Band gaps across crystals of space group I-42m

For 8 crystals of space group I-42m, the band gaps were calculated with r2SCAN using GPAW 26.7.0, and the results are collected below. Unlike the other columns, the mean atomic mass is not computed but simply read off from the formula.

| crystal | band gap (eV) | mean atomic mass (u) |
|---|---|---|
| Cu2HgPbTe4 | 0.0 | 131 |
| ZnBePb2As4 | 0.0 | 99 |
| Hg4Te3Se | 0.0 | 158 |
| LiGa2CuTe4 | 0.5 | 90 |
| Cd4Te3Se | 1.1 | 114 |
| Zn4Te3Se | 1.7 | 90 |
| HfAl2PbO6 | 2.7 | 54 |
| KLaHf2O6 | 4.6 | 63 |

The mean atomic mass mostly falls as the band gap rises. Cd4Te3Se does not fit this tendency. Its band gap is larger than that of ZnBePb2As4 (1.1 eV against 0.0 eV), yet its mean atomic mass is higher (114 u against 99 u). The 5 crystals that contain tellurium have a mean band gap of 0.7 eV, the others one of 2.4 eV. In the series Zn4Te3Se 1.7 eV, Cd4Te3Se 1.1 eV, Hg4Te3Se 0.0 eV, only one element changes, moving down its group, and the band gap goes down at every step.